VASP calculations with rev-vdW-DF2 supplied the density of states near the Fermi level and mean nearest-neighbour distance of the 14 crystals that contain antimony tabulated below. Only the formula is needed for the mean atomic mass, which is therefore not a result of the calculations.

```
crystal                mean atomic mass (u)  DOS within 0.2 eV of the Fermi level (states/eV per atom)  mean nearest-neighbour distance (Å)
Sb2AsS2 (C2/m)                           77                                                       0.02                               2.5013
AlB4Sb2N3 (Cm)                           36                                                       0.10                               1.6514
AlGa3Sb2N2 (Cm)                          63                                                       0.21                               2.1524
B3SbN4 (Pmm2)                            26                                                       0.22                               1.4852
AlB3Sb2N2 (P3m1)                         41                                                       0.23                               1.9915
BSbN2 (Pmmn)                             40                                                       0.25                               1.6375
B3Sb2N5 (Fmm2)                           35                                                       0.28                               1.5845
InBSbN (Pmm2)                            65                                                       0.34                               1.8587
GaBSbP (R3m)                             58                                                       0.35                               2.1945
ZnNiSb (half-Heusler)                    82                                                       0.39                               2.5647
In2SbF (P-6m2)                           93                                                       0.41                               2.8336
ZnGeSb2 (P-4m2)                          95                                                       0.44                               2.8202
NiSb2Te4 (R-3m)                         116                                                       0.68                               2.8656
FeBiSbTe4 (R3m)                         128                                                       0.77                               2.9344
```

In this set the density of states near the Fermi level is highest for FeBiSbTe4 (0.77 states/eV per atom) and lowest for Sb2AsS2 (0.02 states/eV per atom). Crystals with a higher mean atomic mass tend to have a higher density of states near the Fermi level as well. Sb2AsS2 runs against this tendency: its mean atomic mass of 77 u is higher than that of B3Sb2N5 (35 u), yet its density of states near the Fermi level, 0.02 states/eV per atom, is lower than the 0.28 states/eV per atom of B3Sb2N5. Likewise, AlGa3Sb2N2 has a higher mean atomic mass than BSbN2 (63 u compared with 40 u), while its density of states near the Fermi level is lower, at 0.21 states/eV per atom against 0.25 states/eV per atom. Among the 7 crystals that contain nitrogen, the density of states near the Fermi level averages 0.23 states/eV per atom. The remaining crystals average 0.44 states/eV per atom.